### Calculated Drude plasma energy and formation energy for crystals of two elements

The following table gives the Drude plasma energy and formation energy for 17 crystals of two elements. These values come from PBE calculations carried out in VASP.

<table>
<tr><th>crystal</th><th>Drude plasma energy (eV)</th><th>formation energy (eV/atom)</th></tr>
<tr><td>NbV3 (Fm-3m)</td><td>7.342</td><td>0.046</td></tr>
<tr><td>CoPd (WC type)</td><td>6.153</td><td>0.094</td></tr>
<tr><td>CaCd (CsCl type)</td><td>6.025</td><td>−0.366</td></tr>
<tr><td>AlCo (WC type)</td><td>5.933</td><td>−0.339</td></tr>
<tr><td>NiPd (P4/nmm)</td><td>5.722</td><td>0.013</td></tr>
<tr><td>FePt3 (Cu3Au type)</td><td>5.691</td><td>−0.197</td></tr>
<tr><td>Mg2Bi (antifluorite)</td><td>5.671</td><td>−0.053</td></tr>
<tr><td>Ru2Mo (C2/c)</td><td>5.588</td><td>−0.002</td></tr>
<tr><td>MnNi (P4/mmm)</td><td>5.449</td><td>−0.043</td></tr>
<tr><td>LaAg (CsCl type)</td><td>4.854</td><td>−0.268</td></tr>
<tr><td>Co3Re (Imm2)</td><td>4.804</td><td>0.073</td></tr>
<tr><td>YGa2 (P6/mmm)</td><td>4.785</td><td>−0.663</td></tr>
<tr><td>MnAl (CsCl type)</td><td>4.608</td><td>−0.108</td></tr>
<tr><td>MnGa (CsCl type)</td><td>4.393</td><td>−0.042</td></tr>
<tr><td>Ru2Ge3 (I4/mmm)</td><td>4.357</td><td>−0.036</td></tr>
<tr><td>ZrHf (C2/m)</td><td>3.945</td><td>0.002</td></tr>
<tr><td>ZrTi3 (Imm2)</td><td>3.498</td><td>0.051</td></tr>
</table>

The Drude plasma energy spans from 3.498 eV for ZrTi3 to 7.342 eV for NbV3. Ordering the crystals by Drude plasma energy does not produce a recognizable trend in the formation energy. The Drude plasma energy of LaAg (4.854 eV) is close to that of YGa2 (4.785 eV), whereas their formation energy differs clearly, −0.268 eV/atom compared with −0.663 eV/atom.